# Computed density and volume per atom for a set of crystals of space group Immm

Using VASP, we computed the density and volume per atom of 9 crystals of space group Immm at the optB86b-vdW level. The results are listed in the table. The column for the mean atomic mass contains values derived from the chemical formulae, not from the calculations.

```
crystal,density (g/cm³),volume per atom (Å³),mean atomic mass (u)
K2PdSe2,4.3,26.74,68.5
K2PdS2,3.5,23.80,49.7
Ni2IrSi6,6.3,13.99,53.1
Ni2RuSi6,5.2,13.85,43.0
BaMg2O3,4.9,13.25,39.0
CoNi2Si6,4.9,13.00,38.3
Ni2Mo,9.8,12.09,71.1
VNi2,8.3,11.20,56.1
Cr3B4,6.0,7.94,28.5
```

For the majority of entries, a crystal whose density is higher than that of another has a smaller volume per atom. This trend is not without exceptions. Ni2IrSi6 has a higher density than CoNi2Si6 (6.3 g/cm³ against 4.9 g/cm³), yet its volume per atom is larger (13.99 Å³ against 13.00 Å³). The comparison between Ni2IrSi6 and CoNi2Si6 is settled by atomic mass. With a mean of 53.1 u against 38.3 u, the atoms of Ni2IrSi6 are heavier, so that Ni2IrSi6 is the denser crystal even though each atom takes up more room, since density is mean atomic mass over volume per atom. The volume per atom ranges from 7.94 Å³ for Cr3B4 to 26.74 Å³ for K2PdSe2.